The transverse speed of sound and maximum zone-centre phonon frequency without LO shift given here for 17 crystals that contain iron were obtained by calculation, with PET-OMat-S as the method and UPET 0.3.1 as the code. No calculation is needed for the mean atomic mass, since it follows from the formula alone.

```json
[
  {"crystal": "Fe2Ni2Pd3Pt", "structure": "Amm2", "mean atomic mass (u)": 92.93, "transverse speed of sound (km/s)": 2.539, "max. phonon at Γ, no LO shift (cm⁻¹)": 229.0},
  {"crystal": "FePb2", "structure": "rutile", "mean atomic mass (u)": 156.75, "transverse speed of sound (km/s)": 1.751, "max. phonon at Γ, no LO shift (cm⁻¹)": 231.1},
  {"crystal": "ZnFeNiAu", "structure": "Pmm2", "mean atomic mass (u)": 94.22, "transverse speed of sound (km/s)": 1.894, "max. phonon at Γ, no LO shift (cm⁻¹)": 231.3},
  {"crystal": "FePd", "structure": "WC type", "mean atomic mass (u)": 81.13, "transverse speed of sound (km/s)": 2.487, "max. phonon at Γ, no LO shift (cm⁻¹)": 237.8},
  {"crystal": "Ga4FeIr3", "structure": "Im-3m", "mean atomic mass (u)": 113.92, "transverse speed of sound (km/s)": 2.454, "max. phonon at Γ, no LO shift (cm⁻¹)": 240.9},
  {"crystal": "FeCo2Ni", "structure": "Pmm2", "mean atomic mass (u)": 58.10, "transverse speed of sound (km/s)": 3.045, "max. phonon at Γ, no LO shift (cm⁻¹)": 272.2},
  {"crystal": "MnFeCo", "structure": "I4mm", "mean atomic mass (u)": 56.57, "transverse speed of sound (km/s)": 3.170, "max. phonon at Γ, no LO shift (cm⁻¹)": 287.1},
  {"crystal": "ZrFePd", "structure": "Imma", "mean atomic mass (u)": 84.50, "transverse speed of sound (km/s)": 2.445, "max. phonon at Γ, no LO shift (cm⁻¹)": 303.7},
  {"crystal": "FeNi2Ir3", "structure": "P3m1", "mean atomic mass (u)": 124.98, "transverse speed of sound (km/s)": 2.725, "max. phonon at Γ, no LO shift (cm⁻¹)": 304.2},
  {"crystal": "Mn3Fe5", "structure": "Cmm2", "mean atomic mass (u)": 55.50, "transverse speed of sound (km/s)": 2.990, "max. phonon at Γ, no LO shift (cm⁻¹)": 304.7},
  {"crystal": "Fe7Ni", "structure": "Cmmm", "mean atomic mass (u)": 56.20, "transverse speed of sound (km/s)": 2.768, "max. phonon at Γ, no LO shift (cm⁻¹)": 305.3},
  {"crystal": "Fe3Ni", "structure": "Cu3Au type", "mean atomic mass (u)": 56.56, "transverse speed of sound (km/s)": 2.742, "max. phonon at Γ, no LO shift (cm⁻¹)": 308.2},
  {"crystal": "Al3GaFe2", "structure": "C2", "mean atomic mass (u)": 43.73, "transverse speed of sound (km/s)": 3.276, "max. phonon at Γ, no LO shift (cm⁻¹)": 462.4},
  {"crystal": "AlFe5Si4", "structure": "P4/mmm", "mean atomic mass (u)": 41.85, "transverse speed of sound (km/s)": 4.407, "max. phonon at Γ, no LO shift (cm⁻¹)": 478.5},
  {"crystal": "TiFePdSi2", "structure": "I-4m2", "mean atomic mass (u)": 53.26, "transverse speed of sound (km/s)": 3.042, "max. phonon at Γ, no LO shift (cm⁻¹)": 539.6},
  {"crystal": "La2AlFeO6", "structure": "R-3", "mean atomic mass (u)": 45.66, "transverse speed of sound (km/s)": 3.717, "max. phonon at Γ, no LO shift (cm⁻¹)": 600.4},
  {"crystal": "FeAuB8", "structure": "C2/m", "mean atomic mass (u)": 33.93, "transverse speed of sound (km/s)": 3.943, "max. phonon at Γ, no LO shift (cm⁻¹)": 1076.7}
]
```

For most pairs of crystals in the table, the one whose mean atomic mass is higher has the lower maximum zone-centre phonon frequency without LO shift. Not every pair fits the tendency. The mean atomic mass of FeNi2Ir3 (124.98 u) is higher than that of FePd (81.13 u), but the maximum zone-centre phonon frequency without LO shift of FeNi2Ir3, 304.2 cm⁻¹, is higher than the 237.8 cm⁻¹ found for FePd. Of the crystals in the table, FeAuB8 has the highest maximum zone-centre phonon frequency without LO shift, at 1076.7 cm⁻¹, and Fe2Ni2Pd3Pt the lowest maximum zone-centre phonon frequency without LO shift, at 229.0 cm⁻¹.